Calculated electron affinity, minimum direct gap and surface energy for films with (100) faces

Below are the electron affinity, minimum direct gap and surface energy for 13 films with (100) faces. All values were calculated with PBEsol using GPAW 26.7.0.

| crystal | crystal structure | film | electron affinity (eV) | minimum direct gap (eV) | surface energy (J/m²) |
|---|---|---|---|---|---|
| MgSiN2(100) | Pna2_1 | 13.2 Å | 2.554 | 2.403 | 2.03 |
| Al4N3F3(100) | C2 | 8.1 Å | 3.297 | 1.550 | 1.85 |
| Si2CN4(100) | Aea2 | 13.8 Å | 2.893 | 3.753 | 1.30 |
| Sc3InN4(100) | I4/mmm | 4.5 Å | 2.602 | 1.383 | 1.14 |
| AlBN2(100) | Pmn2_1 | 7.1 Å | 2.374 | 2.943 | 1.05 |
| Ga4InAs5(100) | I-4 | 13.7 Å | 4.248 | 0.793 | 0.94 |
| NaMgAs(100) | P4/nmm | 10.9 Å | 3.521 | 0.813 | 0.68 |
| CdCu2GeSe4(100) | I-42m | 11.5 Å | 4.878 | 0.766 | 0.68 |
| Zn2CdSeS2(100) | Imm2 | 5.9 Å | 3.891 | 1.872 | 0.47 |
| ZrTiO4(100) | Pmn2_1 | 3.9 Å | 3.396 | 4.222 | 0.45 |
| LiGaS2(100) | Pmn2_1 | 17.1 Å | 3.934 | 2.176 | 0.39 |
| Cu2GeTe3(100) | Imm2 | 4.3 Å | 4.127 | 0.452 | 0.36 |
| CsTlP2S6(100) | Imm2 | 10.6 Å | 4.115 | 1.638 | 0.10 |

A larger electron affinity mostly goes with a lower surface energy in this table. Ga4InAs5(100) goes against this tendency. Its electron affinity is larger than that of ZrTiO4(100) (4.248 eV against 3.396 eV), yet its surface energy, 0.94 J/m², is higher than the 0.45 J/m² of ZrTiO4(100).